### Germanium-doped crystals that contain arsenic: change in volume per atom and maximum gap near the Fermi level

The table that follows gathers 11 germanium-doped crystals that contain arsenic together with their change in volume per atom and maximum gap near the Fermi level. The values are not measured but calculated, with r2SCAN as implemented in VASP.

| crystal | crystal structure | defect | change in volume (%) | max. gap near the Fermi level (eV) |
|---|---|---|---|---|
| AlInAs2 | R3m | Ge-doped, cell of 32 atoms | 0.0 | 0.93 |
| In4AsP3 | I-42m | Ge-doped, cell of 32 atoms | 0.7 | 0.41 |
| K3Ag3As2 | R-3m | Ge-doped, cell of 32 atoms | 0.2 | 0.90 |
| GaAlAs2 | R3m | Ge-doped, cell of 28 atoms | 1.1 | 0.98 |
| AlGaIn2As4 | P-42m | Ge-doped, cell of 32 atoms | -0.3 | 0.53 |
| Al2Ga4As3P3 | P3m1 | Ge-doped, cell of 36 atoms | 0.7 | 1.17 |
| AlIn3As4 | P-43m | Ge-doped, cell of 32 atoms | 0.2 | 0.60 |
| Ga2InAs2P | Imm2 | Ge-doped, cell of 30 atoms | 0.8 | 0.73 |
| Al5GaAs2P4 | Cm | Ge-doped, cell of 36 atoms | 0.9 | 1.56 |
| Al4SbAsP2 | R3m | Ge-doped, cell of 32 atoms | 0.5 | 0.75 |
| AlGa5Sb2As4 | Cm | Ge-doped, cell of 24 atoms | 1.3 | 0.24 |

No crystal in the table exceeds Ge-doped AlGa5Sb2As4 in change in volume per atom (1.3 %), and none falls below Ge-doped AlGaIn2As4 (-0.3 %). I have looked for a pattern linking change in volume per atom and maximum gap near the Fermi level in these data and found none that is clear.